Listed below are 9 crystals of three elements together with their density, shear modulus and mean nearest-neighbour distance. All values were calculated with PBEsol using VASP.

| crystal | density (g/cm³) | shear modulus (GPa) | mean nearest-neighbour distance (Å) |
|---|---|---|---|
| W3GeO8 (Immm) | 9.726 | 101.2 | 1.93 |
| Zr2AlB6 (R-3m) | 5.246 | 193.2 | 2.00 |
| TaVC2 (P4/mmm) | 10.599 | 228.8 | 2.15 |
| YBiO3 (P3m1) | 8.039 | 41.2 | 2.31 |
| Ti3NbSi4 (Pmmm) | 5.001 | 44.9 | 2.59 |
| Mg3SbAs (Cmme) | 3.457 | 24.3 | 2.71 |
| Sr3PCl3 (Pm-3m) | 3.141 | 23.6 | 2.98 |
| ScPb3Se4 (Pm-3m) | 7.673 | 24.1 | 2.98 |
| LaPb3Te4 (Pm-3m) | 7.808 | 10.8 | 3.23 |

- The highest shear modulus in the table is found for TaVC2 (228.8 GPa), the lowest for LaPb3Te4 (10.8 GPa).
- Crystals with a larger mean nearest-neighbour distance tend to have a lower shear modulus.
- TaVC2 and W3GeO8 go against this. Although the mean nearest-neighbour distance of TaVC2 (2.15 Å) is larger than that of W3GeO8 (1.93 Å), a higher shear modulus is obtained for TaVC2: 228.8 GPa against 101.2 GPa.